Notes on minimum direct gap, mean nearest-neighbour distance, density and formation energy of crystals of four elements

I used GPAW 26.7.0 with PBEsol to calculate the minimum direct gap, mean nearest-neighbour distance, density and formation energy of the 11 crystals of four elements in this table.

| crystal | structure | minimum direct gap (eV) | mean nearest-neighbour distance (Å) | density (g/cm³) | formation energy (eV/atom) |
|---|---|---|---|---|---|
| Mg2SiH2O5 | Imm2 | 4.59 | 1.47 | 2.258 | -2.275 |
| Sc2BeP2Se | P-6m2 | 1.17 | 2.32 | 3.062 | -0.885 |
| Li2ZnSnS4 | I-4 | 2.15 | 2.36 | 3.206 | -0.915 |
| RbKMg2F6 | P4/mmm | 7.36 | 2.17 | 3.649 | -3.274 |
| SiGeAs2O | Cc | 0.93 | 1.99 | 4.345 | -0.521 |
| Zn6TeSe3S2 | P3m1 | 0.32 | 2.39 | 5.137 | -0.641 |
| ScZnInC2 | P-4m2 | 0.43 | 2.24 | 5.520 | 0.514 |
| Mg2Hg2Te3S | Pmm2 | 0.43 | 2.64 | 5.766 | -0.549 |
| K2TaNbO6 | Fm-3m | 1.77 | 2.16 | 5.873 | -2.666 |
| BaCdSbF | P4/nmm | 0.25 | 2.78 | 6.463 | -1.805 |
| Bi4PBrO4 | C2/m | 0.21 | 2.40 | 9.037 | -0.945 |

- As a rule in this table, a larger minimum direct gap goes together with a smaller mean nearest-neighbour distance.
- An exception is Li2ZnSnS4: its minimum direct gap is larger than that of SiGeAs2O (2.15 eV against 0.93 eV), yet its mean nearest-neighbour distance is larger (2.36 Å against 1.99 Å).
- I get the largest mean nearest-neighbour distance for BaCdSbF, at 2.78 Å, and the smallest mean nearest-neighbour distance for Mg2SiH2O5, at 1.47 Å.